# Table of surface energy and minimum direct gap for films that contain bismuth

I computed the surface energy and minimum direct gap of 9 films that contain bismuth at the PBEsol level with SIESTA, and the table below summarizes the values.

\begin{tabular}{lrrrr}
\hline
crystal & crystal structure & film & surface energy (J/m²) & minimum direct gap (eV) \\
\hline
GaBi(110) & zinc blende & 9.0 Å & 0.43 & 0.3 \\
CaMg2Bi2(0001) & P-3m1 & 15.2 Å & 0.63 & 0.6 \\
GaInBiAs(11-20) & P3m1 & 8.7 Å & 0.39 & 0.7 \\
SrMg2Bi2(11-20) & P-3m1 & 9.6 Å & 0.64 & 0.8 \\
Li2NbBiO6(11-20) & R-3 & 7.8 Å & 1.14 & 1.0 \\
CdBiS2Cl(001) & Pnma & 12.5 Å & 0.56 & 1.0 \\
Al2BiAs(11-20) & R3m & 4.2 Å & 0.48 & 1.7 \\
BiVO4(110) & I4\_1/amd & 7.7 Å & 0.62 & 2.3 \\
Bi2O3(010) & P2\_1/c & 4.0 Å & 0.43 & 3.1 \\
\hline
\end{tabular}

For these crystals, knowing the minimum direct gap says little about the surface energy. Averaged over the 3 crystals that contain oxygen, the minimum direct gap is 2.1 eV. For the remaining crystals, the mean is 0.8 eV. Of the crystals in the table, Bi2O3(010) has the largest minimum direct gap (3.1 eV) and GaBi(110) the smallest (0.3 eV).